Point defects in crystals that contain molybdenum: substitution energy and density of states near the Fermi level

Take 8 point defects in crystals that contain molybdenum. Their substitution energy and density of states near the Fermi level were worked out with PBEsol in VASP 6.6.1, and that is what the table shows.

```
crystal,crystal structure,defect,substitution energy (eV),DOS within 0.4 eV of the Fermi level (states/eV per atom)
Al5CuWMo,P4/mmm,"Co-doped, cell of 32 atoms",-0.16,0.229
WMoN2,P3m1,"S-doped, cell of 32 atoms",2.00,0.410
MoSiC2,P3m1,"P-doped, cell of 48 atoms",-1.07,0.457
TiMoN,P3m1,"O-doped, cell of 27 atoms",-0.49,0.460
W3Mo2N5,Cm,"Cr-doped, cell of 30 atoms",-1.09,0.514
AgMo,P2_1/m,"W-doped, cell of 32 atoms",0.22,0.557
WMo2,C2/m,"Nb-doped, cell of 36 atoms",-0.34,0.565
TaMo,CsCl type,"Zr-doped, cell of 32 atoms",0.58,0.719
```

In this table the density of states near the Fermi level and the substitution energy don't show any clear relation to each other. Zr-doped TaMo comes out with the highest density of states near the Fermi level in the table, 0.719 states/eV per atom, while Co-doped Al5CuWMo has the lowest, 0.229 states/eV per atom.